### Change in volume per atom, density of states near the Fermi level and distance to the site's neighbours across point defects in crystals that contain yttrium

Below are 6 point defects in crystals that contain yttrium. The change in volume per atom, density of states near the Fermi level and distance to the site's neighbours shown for them are PBE results from CP2K 2026.2.

```
crystal  crystal structure                      defect  change in volume (%)  DOS within 0.4 eV of the Fermi level (states/eV per atom)  mean distance to neighbours (Å)
Y2BiO2              I4/mmm                       10% S                   4.1                                                       0.14                            2.512
YAl3            Cu3Au type  Pb-doped, cell of 32 atoms                   2.0                                                       0.35                            3.131
YB2C2               P4/mbm  Sr-doped, cell of 40 atoms                   2.0                                                       0.16                            2.785
YNi2B2C             I4/mmm                      25% Cu                   1.8                                                       0.46                            2.178
YHfC4                 Pmmm                      25% Ca                   0.8                                                       0.21                            2.833
Cs3Y3N2              P-62m   O-doped, cell of 24 atoms                  −1.8                                                       1.01                            2.298
```

In the table, O-doped Cs3Y3N2 has the highest density of states near the Fermi level. That value is 1.01 states/eV per atom. At the other end sits Y2BiO2 with 10% S, with 0.14 states/eV per atom. The density of states near the Fermi level and the change in volume per atom tend to go opposite ways. A higher density of states near the Fermi level usually comes with a smaller change in volume per atom. There can be exceptions. Compare Pb-doped YAl3 with YHfC4 with 25% Ca. The density of states near the Fermi level is 0.35 states/eV per atom for Pb-doped YAl3 and 0.21 states/eV per atom for YHfC4 with 25% Ca. The change in volume per atom is 2.0 % for Pb-doped YAl3 and 0.8 % for YHfC4 with 25% Ca. So here the trend breaks, since the change in volume per atom of Pb-doped YAl3 is larger.